### Electron affinity and minimum direct gap in a set of films that contain gallium

The electron affinity and minimum direct gap tabulated here were calculated for 8 films that contain gallium. The calculations used HSEsol and were run in the unnamed code. The crystal structures were relaxed beforehand with PBE, a different method from the one used for the values here.

```
crystal              crystal structure                     film  electron affinity (eV)  minimum direct gap (eV)
Ga3SbAs2(11-20)                   P3m1                    6.3 Å                    4.54                      1.0
AlGa2In2As5(11-20)                 R3m                    6.3 Å                    4.53                      1.2
GaIn2Sb2As(010)                     Cm                    9.0 Å                    3.75                      1.3
LiGaTe2(11-20)                       –  11 Å, Te at the surface                    4.40                      1.4
Li5Ga5Te8Se2(11-20)                  –  11 Å, Se at the surface                    4.34                      1.4
Li5Ga5Te8S2(11-20)                   –   11 Å, S at the surface                    4.26                      1.5
Al2Ga2InSb5(11-20)                 R3m                    8.9 Å                    3.84                      1.5
GaInAs2(11-20)                     R3m                    4.2 Å                    3.48                      2.3
```

As a rule, though not without exceptions, the crystals with a larger minimum direct gap are those with a smaller electron affinity. An exception is Li5Ga5Te8S2(11-20) compared with GaIn2Sb2As(010): although the minimum direct gap of Li5Ga5Te8S2(11-20) is larger (1.5 eV against 1.3 eV), its electron affinity is larger (4.26 eV against 3.75 eV). Of the crystals listed, GaInAs2(11-20) has the largest minimum direct gap, at 2.3 eV, and Ga3SbAs2(11-20) the smallest minimum direct gap, at 1.0 eV.